# Substitution energy and gap between filled and empty levels in a set of gallium-doped crystals that contain nitrogen

The following table contains calculated values: the substitution energy and gap between filled and empty levels of 12 gallium-doped crystals that contain nitrogen, obtained with r2SCAN in VASP.

| crystal | crystal structure | defect | substitution energy (eV) | gap between filled and empty levels (eV) |
|---|---|---|---|---|
| AgBC4N4 | P-43m | Ga-doped, cell of 40 atoms | 1.12 | 4.44 |
| Sc2AlInN4 | Pmm2 | Ga-doped, cell of 32 atoms | 2.00 | 1.70 |
| YScInN3 | P3m1 | Ga-doped, cell of 24 atoms | 0.09 | 1.46 |
| YSc2InN4 | Pmmm | Ga-doped, cell of 32 atoms | -0.21 | 1.05 |
| Sc3InN4 | C2/m | Ga-doped, cell of 32 atoms | -0.28 | 1.01 |
| YScIn2N4 | R-3m | Ga-doped, cell of 32 atoms | 4.62 | 0.92 |
| Al6C3N2 | R-3m | Ga-doped, cell of 44 atoms | 1.34 | 0.02 |
| Ge2SiN4 | I-42d | Ga-doped, cell of 28 atoms | 0.65 | 0.00 |
| Hf3Si3N8 | C2 | Ga-doped, cell of 28 atoms | 1.96 | 0.00 |
| Sn3N4 | P6_3/m | Ga-doped, cell of 28 atoms | 0.38 | 0.00 |
| Si3Ge3N8 | R3 | Ga-doped, cell of 28 atoms | 0.78 | 0.00 |
| SiGe2Sn3N8 | Imm2 | Ga-doped, cell of 28 atoms | 0.53 | 0.00 |

Knowing the gap between filled and empty levels of a crystal in this table does not allow a reliable estimate of its substitution energy. Defect energies are given for neutral defects, with atoms exchanged with the pure elements.